Density, formation energy and volume per atom of crystals that contain silicon

The table below lists density, formation energy and volume per atom for 7 crystals that contain silicon. All values are calculated, using PET-OMat-S in UPET 0.3.1.

| crystal | structure | density (g/cm³) | formation energy (eV/atom) | volume per atom (Å³) |
|---|---|---|---|---|
| BaNa2Si4 | Ima2 | 2.62 | -0.1567 | 26.8 |
| CoNiSi | Pmn2_1 | 7.49 | -0.4949 | 10.8 |
| LiFe3Co3Si3Ge | R3m | 6.50 | -0.3275 | 11.8 |
| PdPtSi2 | Pmn2_1 | 9.76 | -0.6057 | 15.2 |
| Na9Si4 | P6_3/mmc | 1.68 | 0.0732 | 24.3 |
| Si7Ge | P-43m | 2.69 | 0.0080 | 20.8 |
| Zr2SiGeTe8 | Pmmm | 5.60 | -0.2482 | 32.2 |

Na9Si4 has the lowest density here, 1.68 g/cm³. At the other end is PdPtSi2, with 9.76 g/cm³. Crystals with a higher formation energy mostly have a lower density. It's a tendency, not a rule. Compare Si7Ge with BaNa2Si4. Si7Ge has a higher formation energy (0.0080 eV/atom against -0.1567 eV/atom). Its density, though, is higher: 2.69 g/cm³ against 2.62 g/cm³.